Here we look at 10 antimony-doped crystals. For each one the table gives maximum atomic spin moment and maximum gap near the Fermi level, calculated with PBE using GPAW.

| crystal | crystal structure | defect | max. spin moment of an atom (μB) | max. gap near the Fermi level (eV) |
|---|---|---|---|---|
| SiO2 | R32 | Sb-doped, cell of 27 atoms | 0.2 | 3.392 |
| ZnCO3 | R-3c | Sb-doped, cell of 40 atoms | 0.3 | 3.026 |
| SiGeO4 | I-4 | Sb-doped, cell of 30 atoms | 0.2 | 2.376 |
| Si3N4 | P31c | Sb-doped, cell of 28 atoms | 0.2 | 1.523 |
| RbLuSe2 | R-3m | Sb-doped, cell of 28 atoms | 0.2 | 1.433 |
| ZnS | P6_3mc | Sb-doped, cell of 32 atoms | 0.2 | 1.196 |
| Si2GeN4 | Cc | Sb-doped, cell of 28 atoms | 0.1 | 1.038 |
| MgZnSe2 | R3m | Sb-doped, cell of 28 atoms | 0.2 | 0.996 |
| TiSiC2 | P3m1 | Sb-doped, cell of 32 atoms | 0.1 | 0.994 |
| S | P3_221 | Sb-doped, cell of 27 atoms | 0.3 | 0.888 |

Sb-doped SiO2 has the largest maximum gap near the Fermi level in the table, 3.392 eV. At the other end, Sb-doped S has the smallest maximum gap near the Fermi level, 0.888 eV. Put the maximum atomic spin moment column next to the maximum gap near the Fermi level column and no pattern appears. In this set there is no clear link between them. For the maximum gap near the Fermi level, a mean of 2.931 eV holds for the 3 crystals that contain oxygen, and a mean of 1.153 eV for the others.